## Crystals of three elements: density and volume per atom

For 14 crystals of three elements, density and volume per atom were calculated with the unnamed plane-wave code at the rVV10 level, and the results are collected below. As for the mean atomic mass, it is given by the formula rather than computed.

```
crystal           structure  density (g/cm³)  mean atomic mass (u)  volume per atom (Å³)
TaSi2C3                P3m1             6.69                  45.5                  11.3
AlB2N3                 C2/m             2.33                  15.1                  10.8
MnPS4                  C2/m             2.84                  35.7                  20.9
Si2TeS3                  Cm             2.80                  46.7                  27.7
PbSnS2                 Amm2             6.21                  97.5                  26.1
Si4GeC3                P3m1             3.34                  27.6                  13.7
BaSnO3     cubic perovskite             6.87                  60.8                  14.7
MgPbS2                P-6m2             4.11                  73.9                  29.9
Ga2Pb2Te5             P-3m1             6.98                 132.4                  31.5
Mo3Se2S4              P-3m1             5.48                  63.8                  19.3
B3P2N                  Cmcm             2.16                  18.1                  13.9
Ga4Te5Se                 Cm             5.74                  99.6                  28.8
Cd3NiO4                I4mm             7.39                  57.5                  12.9
TiFeTe4                P2/m             6.43                 102.4                  26.4
```

Crystals with a larger volume per atom mostly have a higher mean atomic mass as well, though not in every case. The trend does not hold for MnPS4 and Cd3NiO4. Although MnPS4 has the larger volume per atom (20.9 Å³ against 12.9 Å³), its mean atomic mass is lower: 35.7 u against 57.5 u. Another exception concerns Si2TeS3 and Mo3Se2S4. With 27.7 Å³ against 19.3 Å³, Si2TeS3 has the larger volume per atom of the two, but its mean atomic mass (46.7 u) is lower than that of Mo3Se2S4 (63.8 u).